**Lattice parameter a, density and band gap of crystals with the cubic perovskite structure**

We calculated lattice parameter a, density and band gap for 12 crystals with the cubic perovskite structure. The method was AM05, and the program was Quantum ESPRESSO.

| crystal | a (Å) | density (g/cm³) | band gap (eV) |
|---|---|---|---|
| BaWO3 | 4.0200 | 9.44 | 0.000 |
| BaTaO3 | 4.0716 | 9.01 | 0.000 |
| PbTiO3 | 3.9272 | 8.31 | 1.609 |
| BaMoO3 | 4.0108 | 7.24 | 0.000 |
| KPtF3 | 4.3237 | 5.98 | 0.000 |
| SrTiO3 | 3.9004 | 5.13 | 1.852 |
| KPdF3 | 4.2577 | 4.36 | 0.000 |
| LiNbO3 | 3.9343 | 4.03 | 1.672 |
| CaTiO3 | 3.8503 | 3.95 | 1.890 |
| KZnF3 | 4.0822 | 3.94 | 3.650 |
| CsCaBr3 | 5.7123 | 3.68 | 4.479 |
| KMgF3 | 4.0236 | 3.07 | 7.026 |

Averaged over the 3 crystals that contain barium, the band gap is 0.000 eV. The remaining crystals give 2.464 eV. Where the density is higher, the band gap is usually smaller. The tendency does not hold for PbTiO3 and KPdF3. PbTiO3 has a higher density (8.31 g/cm³ vs. 4.36 g/cm³). Its band gap is nonetheless larger (1.609 eV vs. 0.000 eV).

The band gaps here come from AM05. They are usually smaller than measured values.